This brief covers 8 crystals that contain carbon. The elastic constant C12, volume per atom and Poisson's ratio in the table come from my RPBE calculations in SIESTA.

| crystal | structure | C12 (GPa) | volume per atom (Å³) | Poisson's ratio |
|---|---|---|---|---|
| SiC | zinc blende | 122 | 10.71 | 0.153 |
| Sc3GaC | Pm-3m | 35 | 18.50 | 0.160 |
| SnC | zinc blende | 73 | 17.12 | 0.205 |
| HfNbC2 | P4/mmm | 158 | 12.07 | 0.206 |
| TaNbC2 | P4/mmm | 219 | 11.39 | 0.237 |
| ZrC | zinc blende | 134 | 16.75 | 0.378 |
| TiC | zinc blende | 147 | 13.48 | 0.383 |
| WC | zinc blende | 234 | 13.16 | 0.448 |

I see a tendency for a higher elastic constant C12 to go with a higher Poisson's ratio. It is not without exceptions. I note an exception in HfNbC2 and ZrC. The elastic constant C12 is 158 GPa for HfNbC2 and 134 GPa for ZrC, and the Poisson's ratio is 0.206 and 0.378, so the Poisson's ratio of HfNbC2 is lower. WC has the highest elastic constant C12 here (234 GPa), while Sc3GaC has the lowest (35 GPa).